Calculated density of states near the Fermi level, change in volume per atom and substitution energy of strontium-doped crystals

This entry covers 8 strontium-doped crystals. Their density of states near the Fermi level, change in volume per atom and substitution energy were calculated with PBE, using VASP.

| crystal | crystal structure | defect | DOS within 0.4 eV of the Fermi level (states/eV per atom) | change in volume (%) | substitution energy (eV) |
|---|---|---|---|---|---|
| La3Si2 | P4/mbm | Sr-doped, cell of 30 atoms | 1.0 | 0.51 | 0.3 |
| CsOs2O6 | Fd-3m | Sr-doped, cell of 36 atoms | 0.6 | -1.84 | -1.6 |
| LaRu2P2 | I4/mmm | Sr-doped, cell of 25 atoms | 0.5 | 0.67 | 0.7 |
| BaPtP | P2_13 | Sr-doped, cell of 24 atoms | 0.4 | -0.85 | 0.1 |
| LaIrSi3 | I4mm | Sr-doped, cell of 25 atoms | 0.3 | 0.19 | 1.1 |
| CaCuO2 | P4/mmm | Sr-doped, cell of 32 atoms | 0.2 | 1.61 | 0.3 |
| YB2C2 | P4/mbm | Sr-doped, cell of 40 atoms | 0.2 | 1.90 | 1.0 |
| YB6 | Pm-3m | Sr-doped, cell of 56 atoms | 0.1 | 0.79 | -0.4 |

- Of all entries, Sr-doped YB2C2 shows the largest change in volume per atom (1.90 %). The smallest change in volume per atom belongs to Sr-doped CsOs2O6 (-1.84 %).
- The density of states near the Fermi level tends to fall as the change in volume per atom rises. Some crystals do not follow this.
- Sr-doped La3Si2 and Sr-doped BaPtP do not fit the tendency. The change in volume per atom is 0.51 % for Sr-doped La3Si2 and -0.85 % for Sr-doped BaPtP. The density of states near the Fermi level is 1.0 states/eV per atom for Sr-doped La3Si2 and 0.4 states/eV per atom for Sr-doped BaPtP, so the density of states near the Fermi level of Sr-doped La3Si2 is higher.

Each defect is neutral. The pure elements serve as the source and sink of atoms in the energies.